Poisson's ratio, degree of spin polarisation near the Fermi level and bulk modulus of crystals of space group Fm-3m

The table below lists the Poisson's ratio, degree of spin polarisation near the Fermi level and bulk modulus of 7 crystals of space group Fm-3m, all calculated with PBEsol in VASP 6.6.1.

```
crystal	Poisson's ratio	degree of spin polarisation (%)	bulk modulus (GPa)
CoPt7	0.351	33.4	278.4
Cr3Si	0.323	1.9	232.9
Ni7Au	0.318	80.5	216.3
Ni7Cu	0.307	73.2	217.7
Cs2MoCl6	0.295	100.0	11.8
Co7Pt	0.292	73.1	232.3
Sr2HfFeO6	0.258	100.0	187.7
```

The Poisson's ratio spans a range from 0.258 for Sr2HfFeO6 up to 0.351 for CoPt7. On the whole, the degree of spin polarisation near the Fermi level is lower where the Poisson's ratio is higher. This is a tendency, not a strict law. One departure from the rule is found in Ni7Au, whose Poisson's ratio of 0.318 is higher than the 0.292 of Co7Pt, while its degree of spin polarisation near the Fermi level of 80.5 % is higher than the 73.1 % of Co7Pt.